Table of minimum direct gap, ionisation energy, electron affinity and mean nearest-neighbour distance for films with (010) faces

We now look at 11 films with (010) faces. Their minimum direct gap, ionisation energy, electron affinity and mean nearest-neighbour distance, as given below, come from PBEsol calculations carried out in the unnamed code.

```
crystal         crystal structure    film  minimum direct gap (eV)  ionisation energy (eV)  electron affinity (eV)  mean nearest-neighbour distance (Å)
Sr2ZnBiP(010)              P2_1/m   6.7 Å                     0.75                    3.86                    3.11                               2.6529
Sc2AlInN4(010)                 Cm   7.8 Å                     0.51                    4.06                    3.55                               2.0493
SrCaZn4P4(010)               C2/m   8.0 Å                     1.28                    4.06                    2.82                               2.4724
In5AsP3N(010)                Imm2   4.1 Å                     0.46                    4.96                    4.50                               2.3797
Ga2InAsP2(010)               Imm2  18.0 Å                     0.90                    5.01                    4.47                               2.3994
AlGaIn3P5(010)                 Cm   8.1 Å                     1.24                    5.38                    4.14                               2.4009
ZnGaAgSe3(010)                 Cm   4.0 Å                     1.83                    5.50                    3.68                               2.3814
CsCN(010)                    Amm2   8.6 Å                     4.76                    5.67                    1.36                               1.8496
VTlO3(010)                   Pbcm  11.0 Å                     2.71                    6.86                    4.15                               1.8759
TaInO4(010)                  P2/c  11.6 Å                     3.20                    7.04                    3.91                               1.9493
AlGaO3(010)                    Cc   5.6 Å                     3.17                    7.16                    4.01                               1.7199
```

Sr2ZnBiP(010) has the largest mean nearest-neighbour distance of the table, 2.6529 Å. At the other end is AlGaO3(010), with 1.7199 Å. Crystals with a higher ionisation energy mostly have a smaller mean nearest-neighbour distance, although this is a tendency rather than a strict rule. An exception appears with AlGaIn3P5(010) and Sc2AlInN4(010). The mean nearest-neighbour distance of AlGaIn3P5(010) is larger (2.4009 Å, against 2.0493 Å for Sc2AlInN4(010)), even though AlGaIn3P5(010) has the higher ionisation energy (5.38 eV, against 4.06 eV).